Crystals of space group I-42d: band gap, volume per atom and density

The following values of the band gap, volume per atom and density refer to 8 crystals of space group I-42d and were obtained from PBE calculations performed with VASP.

```
crystal,band gap (eV),volume per atom (Å³),density (g/cm³)
PbO,1.8,35.7,5.2
CdGeAs2,0.1,26.3,5.3
P,1.6,24.9,2.1
SiS2,3.3,23.1,2.2
CdSiP2,1.4,21.7,3.9
Si3Ge,0.6,21.2,3.1
BeS2,0.0,15.8,2.6
BP2,0.0,13.2,3.1
```

Taken as a whole, the data suggest that a larger band gap is usually accompanied by a larger volume per atom. SiS2 and CdGeAs2 illustrate that the relation is not strict: SiS2 has the larger band gap of the two (3.3 eV against 0.1 eV), yet the smaller volume per atom (23.1 Å³ against 26.3 Å³). Of the crystals listed, 3 contain silicon. Their band gap averages 1.8 eV, while the remaining crystals average 0.7 eV. With PBE, calculated band gaps tend to fall below measured values.